## Crystals of space group Imm2: effective hole mass, formation energy and band gap

For 17 crystals of space group Imm2, the table gives the effective hole mass, formation energy and band gap as calculated in Quantum ESPRESSO at the PBEsol level.

```json
[
  {"crystal": "AlGa3InAs5", "hole mass (mₑ)": 0.071, "formation energy (eV/atom)": -0.299, "band gap (eV)": 0.36},
  {"crystal": "AlGaInAs3", "hole mass (mₑ)": 0.083, "formation energy (eV/atom)": -0.301, "band gap (eV)": 0.43},
  {"crystal": "AlGa2AsP2", "hole mass (mₑ)": 0.212, "formation energy (eV/atom)": -0.415, "band gap (eV)": 1.39},
  {"crystal": "MnCd2S3", "hole mass (mₑ)": 0.218, "formation energy (eV/atom)": -0.574, "band gap (eV)": 0.41},
  {"crystal": "Al2GaSbP2", "hole mass (mₑ)": 0.232, "formation energy (eV/atom)": -0.337, "band gap (eV)": 0.70},
  {"crystal": "Zn5TeSe4", "hole mass (mₑ)": 0.232, "formation energy (eV/atom)": -0.598, "band gap (eV)": 0.87},
  {"crystal": "ZnCd2SeS2", "hole mass (mₑ)": 0.255, "formation energy (eV/atom)": -0.652, "band gap (eV)": 1.00},
  {"crystal": "GaB2P3", "hole mass (mₑ)": 0.277, "formation energy (eV/atom)": -0.289, "band gap (eV)": 0.35},
  {"crystal": "Al3BiAs2", "hole mass (mₑ)": 0.348, "formation energy (eV/atom)": -0.222, "band gap (eV)": 0.53},
  {"crystal": "Al3Ga2P4N", "hole mass (mₑ)": 0.404, "formation energy (eV/atom)": -0.499, "band gap (eV)": 0.65},
  {"crystal": "Sn2Pb4P2O13", "hole mass (mₑ)": 0.863, "formation energy (eV/atom)": -1.549, "band gap (eV)": 0.84},
  {"crystal": "Mg3Be2O5", "hole mass (mₑ)": 1.113, "formation energy (eV/atom)": -2.621, "band gap (eV)": 4.08},
  {"crystal": "Mg3Zn4O7", "hole mass (mₑ)": 1.165, "formation energy (eV/atom)": -1.977, "band gap (eV)": 1.57},
  {"crystal": "SiGeSn2O8", "hole mass (mₑ)": 1.370, "formation energy (eV/atom)": -1.928, "band gap (eV)": 1.70},
  {"crystal": "HfSi2SnO8", "hole mass (mₑ)": 1.582, "formation energy (eV/atom)": -2.593, "band gap (eV)": 2.87},
  {"crystal": "AgAu3Bi4O8", "hole mass (mₑ)": 1.648, "formation energy (eV/atom)": -0.740, "band gap (eV)": 0.96},
  {"crystal": "MgAl2Ga2CdO8", "hole mass (mₑ)": 2.652, "formation energy (eV/atom)": -2.357, "band gap (eV)": 2.79}
]
```

Of all entries, MgAl2Ga2CdO8 has the largest effective hole mass (2.652 mₑ) and AlGa3InAs5 the smallest effective hole mass (0.071 mₑ). The effective hole mass and the formation energy tend to move in opposite directions: a larger effective hole mass usually comes with a lower formation energy. Al3BiAs2 and AlGa2AsP2 run counter to this tendency. The effective hole mass of Al3BiAs2 (0.348 mₑ) exceeds that of AlGa2AsP2 (0.212 mₑ), whereas the formation energy of Al3BiAs2 (−0.222 eV/atom) is higher than that of AlGa2AsP2 (−0.415 eV/atom). The same happens with GaB2P3 and MnCd2S3: GaB2P3 has the larger effective hole mass, 0.277 mₑ versus 0.218 mₑ, while its formation energy, −0.289 eV/atom, is higher than that of MnCd2S3, −0.574 eV/atom.